### Crystals of space group Pnnm: lattice parameter b, volume per atom, minimum direct gap and lattice parameter c

Here you will find 8 crystals of space group Pnnm, each with its lattice parameter b, volume per atom, minimum direct gap and lattice parameter c. None of these values are measured. They come from r2SCAN+rVV10 calculations run in VASP 6.6.1.

```
crystal   b (Å)  volume per atom (Å³)  minimum direct gap (eV)   c (Å)
RuSb2    6.6982                21.325                      0.6  3.2012
Mg2C3    6.3751                12.395                      3.0  3.6993
FeTe2    6.2236                20.944                      0.9  3.8633
RuAs2    6.1923                16.754                      0.9  2.9909
RuSe2    5.9740                18.280                      1.4  3.7557
RuP2     5.8904                14.479                      1.1  2.8886
FeSe2    5.7439                16.305                      1.3  3.5704
FeS2     5.3879                13.368                      1.7  3.3691
```

Across the table, a larger minimum direct gap tends to go with a smaller volume per atom. Compare RuSe2 with RuP2. Although RuSe2 has the larger minimum direct gap (1.4 eV, against 1.1 eV), its volume per atom of 18.280 Å³ is larger than the 14.479 Å³ of RuP2. Moving one element down a group of the periodic table while keeping the rest fixed gives RuP2 1.1 eV, RuAs2 0.9 eV, RuSb2 0.6 eV. The minimum direct gap drops at every step.